## Results on effective electron mass and maximum zone-centre phonon frequency without LO shift for crystals that contain arsenic

Below are the effective electron mass and maximum zone-centre phonon frequency without LO shift of 7 crystals that contain arsenic. All values come from LDA calculations run in VASP.

| crystal | electron mass (mₑ) | max. phonon at Γ, no LO shift (cm⁻¹) |
|---|---|---|
| Al6As5P (P3m1) | 0.313 | 441.1 |
| Ga4AsP3 (Pmm2) | 0.338 | 380.7 |
| YAlAsP (R3m) | 0.494 | 358.4 |
| AlGaSbAs (P3m1) | 0.135 | 329.0 |
| Al3As2P (P3m1) | 0.321 | 451.2 |
| GaAs (wurtzite) | 0.034 | 270.8 |
| CsAsF6 (R-3) | 0.853 | 675.9 |

At 0.853 mₑ, the effective electron mass of CsAsF6 is the largest in the set, while GaAs comes lowest with 0.034 mₑ. As a rule, a larger effective electron mass goes along with a higher maximum zone-centre phonon frequency without LO shift in this table. The trend does not hold for YAlAsP and Al6As5P. Although YAlAsP has the larger effective electron mass (0.494 mₑ against 0.313 mₑ), its maximum zone-centre phonon frequency without LO shift is lower: 358.4 cm⁻¹ against 441.1 cm⁻¹. The 3 crystals that contain gallium have a mean effective electron mass of 0.169 mₑ, and the others one of 0.495 mₑ.